The gap between filled and empty levels and maximum atomic spin moment of point defects in crystals that contain nitrogen

None of the numbers below were measured. The gap between filled and empty levels and maximum atomic spin moment of these 10 point defects in crystals that contain nitrogen were calculated with PBE in VASP 6.6.1. These calculations start from structures that had already been relaxed with another method, PBEsol.

```
crystal	crystal structure	defect	gap between filled and empty levels (eV)	max. spin moment of an atom (μB)
HfGe2N4	R3m	Hf vacancy (6-fold site), cell of 27 atoms	0.000	0.00
BN	–	O-doped, sheet, cell of 32 atoms	0.000	0.08
ZnGeN2	R3m	Si-doped, −0.8% biaxial strain in the (0001) plane, cell of 28 atoms	0.000	0.20
AlN	wurtzite	6.25% C	0.383	0.28
ScAl3Ga2N6	Cm	Ga vacancy (site 1 of 2), cell of 35 atoms	0.214	0.43
Al2GaN3	Cmc2_1	Al vacancy (site 1 of 2), cell of 47 atoms	0.491	0.43
YScIn2N4	Pmmm	N interstitial, cell of 33 atoms	0.000	0.22
Si3Ge3N8	R3	N interstitial, cell of 29 atoms	0.518	0.30
ScAl7N8	Cm	7.14% Hg	0.108	0.18
Si5GeN8	R-3m	N interstitial, cell of 29 atoms	0.552	0.45
```

Here maximum atomic spin moment and gap between filled and empty levels go hand in hand. Where the maximum atomic spin moment is larger, the gap between filled and empty levels is usually larger too. Compare the N interstitial in YScIn2N4 with ScAl7N8 with 7.14% Hg. The N interstitial in YScIn2N4 has a larger maximum atomic spin moment, 0.22 μB against 0.18 μB, and still its gap between filled and empty levels, at 0.000 eV, is smaller than that of ScAl7N8 with 7.14% Hg, at 0.108 eV.